## Crystals of space group P-4m2 that contain arsenic: lattice parameter c, volume per atom and band gap

For 6 crystals of space group P-4m2 that contain arsenic, the table gives the lattice parameter c, volume per atom and band gap as calculated with RPBE in GPAW.

| crystal | c (Å) | volume per atom (Å³) | band gap (eV) |
|---|---|---|---|
| Ga2SbAs | 6.0521 | 27.7 | 0.00 |
| Ga2BiAs | 6.1904 | 29.4 | 0.00 |
| In2SbAs | 6.4672 | 33.8 | 0.00 |
| Al2SbAs | 6.0279 | 27.3 | 0.75 |
| GaAlAs2 | 5.7914 | 24.4 | 0.79 |
| B2SbAs | 5.0912 | 16.4 | 0.89 |

Each crystal holds the same place in the order by volume per atom as in the order by lattice parameter c. The lattice parameter c ranges from 5.0912 Å for B2SbAs to 6.4672 Å for In2SbAs. Each step down the group in B2SbAs 5.0912 Å, Al2SbAs 6.0279 Å, Ga2SbAs 6.0521 Å, In2SbAs 6.4672 Å brings a rise in the lattice parameter c. In most cases, the band gaps from RPBE come out smaller than measured. RPBE typically overestimates volumes slightly, so the densities it gives are slightly too low.